The table below holds the Poisson's ratio and bulk modulus of 15 crystals of space group P-3m1. All values were calculated with PET-MAD-S 1.6 in UPET 0.3.1.

| crystal | Poisson's ratio | bulk modulus (GPa) |
|---|---|---|
| CsRe2BiO8 | 0.355 | 18 |
| La2YCd3 | 0.351 | 52 |
| Mg6Te5Se | 0.226 | 48 |
| TiNb2C3 | 0.223 | 240 |
| HfTiVN3 | 0.267 | 256 |
| Hf3TiAl2C2 | 0.168 | 133 |
| Ta2SnPbS4 | 0.330 | 68 |
| LiSbTe2 | 0.259 | 30 |
| Cs2TiWI6 | 0.254 | 18 |
| Ag2AuSb | 0.448 | 85 |
| CsRbZrF6 | 0.291 | 28 |
| NbAl5 | 0.405 | 99 |
| KAgI2 | 0.351 | 22 |
| Al2AsP | 0.335 | 96 |
| AlGaRh2 | 0.295 | 181 |

CsRbZrF6 and AlGaRh2 have nearly the same Poisson's ratio, 0.291 and 0.295, but clearly different values of bulk modulus, 28 GPa and 181 GPa. Across these crystals, the Poisson's ratio gives no clear indication of the bulk modulus. The 4 crystals that contain titanium have a mean bulk modulus of 162 GPa, the others one of 66 GPa.